For 13 crystals that contain arsenic, volume per atom, density and formation energy were calculated with r2SCAN in VASP 6.6.1. The table sums up what came out. Keep in mind that the mean atomic mass is taken from the formula rather than calculated.

| crystal | volume per atom (Å³) | density (g/cm³) | formation energy (eV/atom) | mean atomic mass (u) |
|---|---|---|---|---|
| LuPb2AsO6 (P4/mmm) | 13.5 | 9.34 | -1.75 | 76 |
| BiSb6As (R3m) | 31.2 | 6.74 | 0.02 | 127 |
| In5As3N2 (C2) | 22.4 | 6.13 | -0.18 | 83 |
| LiCoAs (P4/nmm) | 14.0 | 5.57 | -0.50 | 47 |
| Ga7As6P (R3) | 22.4 | 5.14 | -0.47 | 69 |
| AlGaIn2As4 (R3m) | 25.6 | 5.08 | -0.44 | 78 |
| B5As4P (R3m) | 13.3 | 4.81 | -0.17 | 38 |
| Al3Ga2AsN4 (Imm2) | 12.7 | 4.58 | -0.84 | 35 |
| Al3In3AsP5 (Cm) | 23.4 | 3.88 | -0.53 | 55 |
| BSi2As (I-42d) | 16.2 | 3.63 | -0.09 | 35 |
| Na6BiAs (P4/mmm) | 24.7 | 3.55 | -0.49 | 53 |
| Al2AsP (Pmn2_1) | 21.6 | 3.07 | -0.69 | 40 |
| Mg3As2P4 (P-43m) | 22.4 | 2.86 | -0.16 | 39 |

In most cases a higher mean atomic mass goes along with a larger volume per atom. Compare LuPb2AsO6 with Mg3As2P4: LuPb2AsO6 has the higher mean atomic mass, 76 u against 39 u, and still its volume per atom is smaller, 13.5 Å³ against 22.4 Å³. Likewise, In5As3N2 has a higher mean atomic mass than Na6BiAs (83 u against 53 u), but a volume per atom that is smaller (22.4 Å³ against 24.7 Å³). The volume per atom is largest for BiSb6As, at 31.2 Å³, and smallest for Al3Ga2AsN4, at 12.7 Å³.